**Ionisation energy, electron affinity and band gap of films that contain oxygen: calculated values**

Listed below are the ionisation energy, electron affinity and band gap of 12 films that contain oxygen. All values were calculated at the PW91 level, with SIESTA 5.4.2 used throughout. Prior to these calculations, the structures were relaxed with PBEsol.

| crystal | crystal structure | film | ionisation energy (eV) | electron affinity (eV) | band gap (eV) |
|---|---|---|---|---|---|
| LaTaSi2O8(100) | I-4m2 | 3.4 Å | 6.561 | 4.90 | 1.66 |
| Ga2O3(100) | C2/m | 11.9 Å | 7.056 | 4.88 | 2.18 |
| SiO2(0001) | P3_221 | 9.1 Å | 8.447 | 4.64 | 3.81 |
| MgGeO3(001) | C2/c | 7.6 Å | 6.403 | 4.53 | 1.87 |
| ZrTiO4(110) | C2/m | 3.6 Å | 7.360 | 3.70 | 3.66 |
| TiSiN2O(010) | Cc | 5.8 Å | 5.095 | 3.17 | 1.92 |
| RbKCu2O4(010) | Amm2 | 9.4 Å | 3.426 | 3.16 | 0.26 |
| YAlO3(100) | Pnma | 10.7 Å | 6.277 | 2.65 | 3.63 |
| Ba2YNbO6(110) | Fm-3m | 8.9 Å | 5.048 | 2.61 | 2.44 |
| Ba2LaTaO6(010) | C2/m | 6.1 Å | 4.319 | 1.70 | 2.62 |
| Sr2ZrHfO6(100) | I4/m | 5.7 Å | 4.914 | 0.92 | 4.00 |
| K4IrO4(100) | I4/m | 15.6 Å | 1.096 | 0.87 | 0.22 |

The extremes of the electron affinity are given by LaTaSi2O8(100) with 4.90 eV at the upper end and by K4IrO4(100) with 0.87 eV at the lower end. A larger electron affinity is, in most cases, accompanied by a higher ionisation energy. LaTaSi2O8(100) goes against this: its electron affinity is larger than that of SiO2(0001) (4.90 eV against 4.64 eV), yet its ionisation energy is lower (6.561 eV against 8.447 eV). The 3 crystals that contain silicon have a mean electron affinity of 4.24 eV, while the mean for the others is 2.78 eV.